## Films with (111) faces and their density of states near the Fermi level and work function

We calculated the density of states near the Fermi level and work function of 6 films with (111) faces with PBEsol, using GPAW, and the results are listed below.

| crystal | crystal structure | film | DOS within 0.2 eV of the Fermi level (states/eV per atom) | work function (eV) |
|---|---|---|---|---|
| Co(111) | fcc | 18.0 Å | 1.06 | 5.19 |
| NiSi2(111) | – | 12 Å, Si at the surface | 0.30 | 4.61 |
| Li4Zn3Al(111) | – | 14 Å, Al at the surface | 0.34 | 4.27 |
| PtSn2(111) | – | 11 Å, Sn at the surface | 0.41 | 4.21 |
| Fe3Ni(111) | Cu3Au type | 8.1 Å | 1.32 | 5.16 |
| NiAs2(111) | – | 10 Å, As at the surface | 0.44 | 4.81 |

Among these crystals, Co(111) has the largest work function (5.19 eV) and PtSn2(111) the smallest (4.21 eV). On the whole, a higher density of states near the Fermi level goes with a larger work function in this table. Expect some exceptions. The tendency does not hold for PtSn2(111) and NiSi2(111). The density of states near the Fermi level of PtSn2(111) is 0.41 states/eV per atom and that of NiSi2(111) is 0.30 states/eV per atom, but the work function of PtSn2(111) (4.21 eV) is smaller than that of NiSi2(111) (4.61 eV).